I ran PBE calculations in the unnamed code for 9 point defects in crystals that contain antimony and collected their density of states near the Fermi level, defect formation energy and maximum shift of a host atom in the table below.

```
crystal      crystal structure                                             defect  DOS within 0.4 eV of the Fermi level (states/eV per atom)  defect formation energy (eV)  max. shift of a host atom (Å)
PtSb2                     Pa-3                       Sb vacancy, cell of 23 atoms                                                      0.308                           2.4                            0.3
LaSb                 rock salt                       Sb vacancy, cell of 31 atoms                                                      0.332                           3.0                            0.1
CrSb2                   I4/mcm                Sb-on-Cr antisite, cell of 24 atoms                                                      0.673                           1.4                            0.2
Sc3Al2InSb6               P4mm                Al-on-In antisite, cell of 48 atoms                                                      0.433                          -0.2                            0.2
Ga2SbP                     R3m                   H interstitial, cell of 29 atoms                                                      0.131                           1.1                            0.5
Li2Zn2GaSb                  Pm  Sb-on-Zn antisite (site 5 of 6), cell of 36 atoms                                                      0.189                           0.7                            0.5
Ag6SnSb                   Pmm2         Ag vacancy (site 4 of 4), cell of 31 atoms                                                      0.289                           0.3                            0.1
GaIn6Sb7                   R3m  In-on-Sb antisite (site 2 of 7), cell of 42 atoms                                                      0.162                           1.3                            0.1
Ga8AuSb                     C2  Sb-on-Ga antisite (7-fold site), cell of 30 atoms                                                      0.402                           0.3                            0.4
```

Within this table, the maximum shift of a host atom does not follow the defect formation energy in either direction. The defects are neutral, and their energies are for atoms exchanged with the pure elements.